Effective electron mass and mean nearest-neighbour distance for a set of crystals that contain silver

The effective electron mass and mean nearest-neighbour distance in the following table were computed in GPAW with LDA, for 7 crystals that contain silver.

```
crystal    structure  electron mass (mₑ)  mean nearest-neighbour distance (Å)
Zn2GaAgS4      I-42m                0.15                               2.3067
YInAg2Se4        I-4                0.18                               2.5876
TaAgO3          R-3c                0.45                               2.0415
YInAg2Te4     P222_1                0.15                               2.7426
Cu3AgO2         Cmce                0.80                               1.8527
Mg2GaAgS4      I-42m                0.21                               2.3397
LaAgO2          R-3m                0.61                               2.0858
```

As a rule, a larger effective electron mass goes with a smaller mean nearest-neighbour distance in this table, with some exceptions. This does not hold for YInAg2Se4 and Zn2GaAgS4. Although YInAg2Se4 has a larger effective electron mass, 0.18 mₑ against 0.15 mₑ, its mean nearest-neighbour distance of 2.5876 Å is larger than the 2.3067 Å of Zn2GaAgS4. The smallest mean nearest-neighbour distance belongs to Cu3AgO2, at 1.8527 Å. The largest belongs to YInAg2Te4, at 2.7426 Å.